Using SevenNet-l3i5 as implemented in SevenNet 0.13.0, we computed the density and volume per atom of 15 crystals that contain calcium. The table below summarizes these values. The mean atomic mass is included for reference and is obtained from the formula alone, not from the calculations.

| crystal | structure | mean atomic mass (u) | density (g/cm³) | volume per atom (Å³) |
|---|---|---|---|---|
| CaC2 | Cmcm | 21.37 | 2.7 | 13.08 |
| Ca9Ge2SnO3 | P-3m1 | 44.84 | 3.4 | 21.80 |
| CaHf2PbO6 | P4mm | 70.03 | 8.1 | 14.30 |
| Ca3SiO5 | R3m | 25.37 | 3.0 | 14.03 |
| SrCaHfTiO6 | Pmm2 | 45.00 | 5.6 | 13.32 |
| CaSn | Cmcm | 79.39 | 4.3 | 30.80 |
| Ca2VO4 | I4/mmm | 27.87 | 3.7 | 12.51 |
| CaLi2GeO4 | I-42m | 23.82 | 3.5 | 11.35 |
| Ca2FeTeO6 | Fm-3m | 35.96 | 4.6 | 12.88 |
| CaGeH2O4 | I-42d | 22.34 | 3.5 | 10.54 |
| Cs2CaSnBr6 | P4/mmm | 90.40 | 3.8 | 39.92 |
| Ca6As2Br3Cl3 | P-4m2 | 52.60 | 3.0 | 28.89 |
| CaHfAl2O6 | R32 | 36.85 | 6.1 | 9.95 |
| CaCo2As2 | I4/mmm | 61.56 | 6.1 | 16.65 |
| Ca2FeClO3 | P4/nmm | 31.35 | 3.5 | 15.05 |

The mean atomic mass and the volume per atom largely move together, so a higher mean atomic mass mostly comes with a larger volume per atom. An exception is CaHfAl2O6: its mean atomic mass is higher than that of CaC2 (36.85 u against 21.37 u), yet its volume per atom is smaller (9.95 Å³ against 13.08 Å³). The same kind of exception also appears for CaHf2PbO6 and Ca9Ge2SnO3, where the higher mean atomic mass belongs to CaHf2PbO6 (70.03 u against 44.84 u) and yet the volume per atom of CaHf2PbO6 is smaller, at 14.30 Å³ compared with 21.80 Å³ for Ca9Ge2SnO3. The values of the volume per atom span from 9.95 Å³, found for CaHfAl2O6, to 39.92 Å³, found for Cs2CaSnBr6.